### Density of states near the Fermi level, density and mean nearest-neighbour distance of crystals of space group P-6m2

What follows is a table of 8 crystals of space group P-6m2. The density of states near the Fermi level, density and mean nearest-neighbour distance given for each were calculated in VASP 6.6.1 with rSCAN.

\begin{tabular}{lrrr}
\hline
crystal & DOS within 0.2 eV of the Fermi level (states/eV per atom) & density (g/cm³) & mean nearest-neighbour distance (Å) \\
\hline
Nb3MoN4 & 0.269 & 8.544 & 2.188 \\
Al2CoCu & 0.325 & 5.787 & 2.475 \\
Al2NiCu & 0.358 & 5.750 & 2.477 \\
V2W3N5 & 0.364 & 12.629 & 2.125 \\
La2VMoN4 & 0.382 & 8.059 & 2.229 \\
Hf2W3N5 & 0.402 & 15.163 & 2.191 \\
W3Mo2N5 & 0.553 & 13.364 & 2.167 \\
ScNbBr2N2 & 0.780 & 4.775 & 2.207 \\
\hline
\end{tabular}

The density tends to run against the mean nearest-neighbour distance. Crystals whose mean nearest-neighbour distance is larger mostly show a lower density, though not in every case. The tendency does not hold for Al2CoCu and ScNbBr2N2. Here the crystal with the larger mean nearest-neighbour distance, Al2CoCu (2.475 Å against 2.207 Å), has the higher density: 5.787 g/cm³ against 4.775 g/cm³. The mean nearest-neighbour distance of Nb3MoN4 (2.188 Å) is close to that of Hf2W3N5 (2.191 Å). Their density, however, differs clearly, 8.544 g/cm³ against 15.163 g/cm³.